# Table of band gap, maximum zone-centre phonon frequency without LO shift and lattice parameter a for crystals of space group P4/nmm that contain lead

The table below lists the band gap, maximum zone-centre phonon frequency without LO shift and lattice parameter a of 6 crystals of space group P4/nmm that contain lead, all of which I calculated with PBEsol in the unnamed code.

```
crystal,band gap (eV),"max. phonon at Γ, no LO shift (cm⁻¹)",a (Å)
PbClF,3.35,287.3,4.0682
PbIF,1.87,267.0,4.1593
PbBrF,2.46,262.4,4.1457
TiMnCo4Pb2,0.00,246.8,4.2873
ThCu2Pb2,0.00,219.3,4.5403
ThPb2,0.00,117.1,4.5728
```

Where one crystal has a larger lattice parameter a than another, its maximum zone-centre phonon frequency without LO shift is usually lower. Compare PbIF and PbBrF. Although the lattice parameter a of PbIF (4.1593 Å) is larger than that of PbBrF (4.1457 Å), the maximum zone-centre phonon frequency without LO shift of PbIF (267.0 cm⁻¹) is higher than that of PbBrF (262.4 cm⁻¹).